The following table collects calculated values of the electron affinity and minimum direct gap for 9 films that contain selenium. Each value was obtained with rSCAN, as implemented in VASP. Structural relaxation preceded these calculations and was done with PBE.

| crystal | crystal structure | film | electron affinity (eV) | minimum direct gap (eV) |
|---|---|---|---|---|
| BeSe(11-20) | wurtzite | 7.3 Å | 2.86 | 3.7 |
| Mg5Se2S3(11-20) | R3m | 6.2 Å | 2.99 | 3.4 |
| PbSe(110) | rock salt | 8.8 Å | 3.55 | 1.5 |
| Mg2GeSe3(11-20) | P-3m1 | 7.9 Å | 3.62 | 1.5 |
| MgHg2Te2Se(100) | I-4m2 | 4.6 Å | 4.25 | 1.5 |
| Zr2Ti2SeO7(100) | – | 8 Å, Se at the surface | 4.60 | 2.8 |
| Sb2Te2Se(010) | Pm | 14.7 Å | 4.61 | 0.6 |
| ZrHfSeO3(010) | – | 10 Å, Se at the surface | 4.63 | 2.5 |
| RuTeSe(100) | Pmn2_1 | 9.9 Å | 4.93 | 0.2 |

The minimum direct gap ranges from 0.2 eV for RuTeSe(100) to 3.7 eV for BeSe(11-20). A larger electron affinity usually goes together with a smaller minimum direct gap in this table. Zr2Ti2SeO7(100) and PbSe(110) run against this tendency. Zr2Ti2SeO7(100) has the larger electron affinity (4.60 eV against 3.55 eV), yet its minimum direct gap is larger (2.8 eV against 1.5 eV). Sb2Te2Se(010) and ZrHfSeO3(010) have nearly the same electron affinity, at 4.61 eV and 4.63 eV. Their minimum direct gaps, however, differ clearly: 0.6 eV and 2.5 eV. The mean minimum direct gap is 0.8 eV for the 3 crystals that contain tellurium. It is 2.6 eV for all other crystals in the table.